Calculations with WC, carried out in SIESTA 5.4.2, give the work function and density of states near the Fermi level of the 9 films that contain aluminium listed below. Structural relaxation had already been done with PBE, and the calculations use those structures.

```
crystal          crystal structure    film  work function (eV)  DOS within 0.2 eV of the Fermi level (states/eV per atom)
GaAlSb2(010)                    Cm  11.0 Å               4.294                                                      0.282
AlCu(100)                     C2/m  11.0 Å               3.926                                                      0.333
Al5Co2(100)                   C2/m   8.4 Å               4.193                                                      0.422
Al5Ni3Cu2(110)              P4/mmm   4.1 Å               4.532                                                      0.422
Al4CuRu(100)                P4/nmm  10.3 Å               4.250                                                      0.452
Ti2AlC(11-20)             P6_3/mmc   7.7 Å               2.834                                                      0.799
YAlNi(10-10)                 P-62m  12.1 Å               2.470                                                      0.863
Al2CoCuRu2(100)               Cmmm   6.2 Å               4.631                                                      1.188
AlCo(001)                    P2_13   9.2 Å               4.388                                                      1.222
```

The density of states near the Fermi level spans from 0.282 states/eV per atom for GaAlSb2(010) up to 1.222 states/eV per atom for AlCo(001). Judging from these values, density of states near the Fermi level and work function are not related in any evident manner.